## Minimum direct gap, mean nearest-neighbour distance and formation energy in a set of crystals of three elements

For 13 crystals of three elements, the table lists the minimum direct gap, mean nearest-neighbour distance and formation energy as computed with r2SCAN. I ran all calculations in VASP.

| crystal | structure | minimum direct gap (eV) | mean nearest-neighbour distance (Å) | formation energy (eV/atom) |
|---|---|---|---|---|
| MgAl2O4 | spinel | 6.2 | 1.92 | -3.32 |
| Zr3SiO8 | P-43m | 4.4 | 1.90 | -3.58 |
| Mg5SeS4 | Cm | 3.7 | 2.46 | -1.61 |
| NaTaO3 | cubic perovskite | 3.5 | 2.14 | -2.90 |
| LuNbO4 | Cmmm | 2.8 | 2.02 | -3.34 |
| PbGeO3 | cubic perovskite | 1.9 | 2.08 | -1.52 |
| CdPbSe2 | P3m1 | 1.9 | 2.73 | -0.58 |
| TiPdGe | half-Heusler | 1.6 | 2.56 | -0.68 |
| K4PbTe3 | I4/mcm | 1.4 | 3.29 | -0.96 |
| Cd3SeS2 | R3 | 1.4 | 2.56 | -0.78 |
| AlIn3N4 | P3m1 | 0.6 | 2.05 | -0.42 |
| In7As6P | R3 | 0.2 | 2.62 | -0.39 |
| GaIn3Se4 | I-42m | 0.2 | 2.68 | -0.57 |

I find the largest mean nearest-neighbour distance for K4PbTe3 and the smallest for Zr3SiO8, at 3.29 Å and 1.90 Å respectively. As a rule, though not without exceptions, the crystals with a higher formation energy are also those whose mean nearest-neighbour distance is larger. An exception: AlIn3N4 has a higher formation energy than K4PbTe3 (-0.42 eV/atom against -0.96 eV/atom), yet its mean nearest-neighbour distance of 2.05 Å is smaller than the 3.29 Å of K4PbTe3.